# Scandium-doped crystals: change in volume per atom, substitution energy and distance to the site's neighbours

Below are 8 scandium-doped crystals with their change in volume per atom, substitution energy and distance to the site's neighbours. The values come from PBEsol calculations in the unnamed code.

```
crystal	crystal structure	defect	change in volume (%)	substitution energy (eV)	mean distance to neighbours (Å)
Sr3V2O8	R-3m	Sc-doped, cell of 52 atoms	-1.243	1.67	2.19
ZrSO	P4/nmm	Sc-doped, cell of 24 atoms	-0.083	0.93	2.15
SrHfO3	Pnma	Sc-doped, cell of 40 atoms	-0.059	2.86	2.09
Zr6In2Co	P-62m	Sc-doped, cell of 27 atoms	0.101	-0.14	3.19
TaW2Si6	C2/m	Sc-doped, cell of 45 atoms	0.593	0.67	2.68
Ti4Si3Ge	Fmmm	Sc-doped, cell of 32 atoms	1.072	0.17	2.81
AlAgS2	P3m1	Sc-doped, cell of 36 atoms	1.315	-1.87	2.55
LiTaO3	R3c	Sc-doped, cell of 40 atoms	2.423	-0.25	2.13
```

There is a general tendency for the substitution energy to decrease as the change in volume per atom increases. Compare Sc-doped SrHfO3 with Sc-doped Sr3V2O8: the change in volume per atom is -0.059 % and -1.243 % respectively, so Sc-doped SrHfO3 has the larger change in volume per atom, yet its substitution energy is higher (2.86 eV against 1.67 eV).

The mean substitution energy is 1.30 eV over the 4 crystals that contain oxygen and -0.29 eV over the remainder. The highest substitution energy belongs to Sc-doped SrHfO3 (2.86 eV) and the lowest to Sc-doped AlAgS2 (-1.87 eV). Defect energies here are for neutral defects, with atoms exchanged with the pure elements.